## The electron affinity, ionisation energy and band gap of films that contain sulfur

VASP was used to compute the electron affinity, ionisation energy and band gap of 9 films that contain sulfur with LAK. The table collects the results. A separate method, PBE, was used earlier to relax the crystal structures.

```
crystal,crystal structure,film,electron affinity (eV),ionisation energy (eV),band gap (eV)
Ge3TeSeS(010),Cm,6.0 Å,4.14,5.1,0.992
BaS2(100),Cmmm,8.6 Å,2.25,3.6,1.390
CdHgS2(11-20),R3m,8.4 Å,4.60,6.2,1.565
Pb2SeS(11-20),R-3m,8.6 Å,3.20,4.9,1.673
Ag2SO4(001),Fddd,12.3 Å,4.79,6.6,1.804
LaBiS3(11-20),P3m1,4.6 Å,3.79,5.8,1.975
K2TaAgS4(010),Fddd,16.9 Å,3.08,5.3,2.242
ZnS(10-10),wurtzite,10.0 Å,3.37,6.4,3.017
NaYbS2(11-20),R-3m,7.8 Å,2.31,5.5,3.155
```

At the top for ionisation energy stands Ag2SO4(001), with 6.6 eV. At the bottom stands BaS2(100), with 3.6 eV. As a rule, the ionisation energy goes up with the electron affinity. It is a tendency, not a law. Ge3TeSeS(010) and ZnS(10-10) go against the trend. The electron affinity is 4.14 eV for Ge3TeSeS(010) and 3.37 eV for ZnS(10-10). But the ionisation energy is 5.1 eV for Ge3TeSeS(010) and 6.4 eV for ZnS(10-10), so it is lower for Ge3TeSeS(010).